The table lists defect formation energy, outward shift of the neighbours and maximum shift of a host atom for 9 carbon vacancies. All values were calculated with PET-OMAD-S in UPET 0.3.1.

```
crystal,crystal structure,defect,defect formation energy (eV),mean outward shift of neighbours (Å),max. shift of a host atom (Å)
Si6Ge5C,Pmm2,"C vacancy, cell of 47 atoms",0.403,-0.04,0.342
HfTaC2,P4/mmm,"C vacancy (next to 2 Hf and 4 Ta), cell of 31 atoms",1.123,0.09,0.112
MoC,WC type,"C vacancy, cell of 35 atoms",1.472,0.02,0.031
WSiC2,P3m1,"C vacancy (next to 4 Si), −0.5% biaxial strain in the (0001) plane, cell of 31 atoms",1.764,0.23,0.657
Zr2Hf2C3N,R-3m,"C vacancy (next to 3 Hf and 3 Zr), cell of 31 atoms",2.064,0.06,0.070
Hf8C5,R-3m,"C vacancy (site 3 of 3), cell of 25 atoms",2.075,0.06,0.062
TiMoC,P3m1,"C vacancy, cell of 26 atoms",2.374,0.04,0.100
Si7Ge2SnC6,Pm,"C vacancy (site 5 of 6), cell of 31 atoms",2.393,-0.25,1.289
Hf5Al2C3,R-3m,"C vacancy (site 2 of 2), cell of 29 atoms",3.061,0.06,0.067
```

Knowing the outward shift of the neighbours of a crystal here says little about its defect formation energy. No crystal here exceeds the C vacancy in Hf5Al2C3 in defect formation energy, at 3.061 eV. None falls below the C vacancy in Si6Ge5C, at 0.403 eV.

Defects are treated as neutral. The reference for exchanged atoms is the pure elements.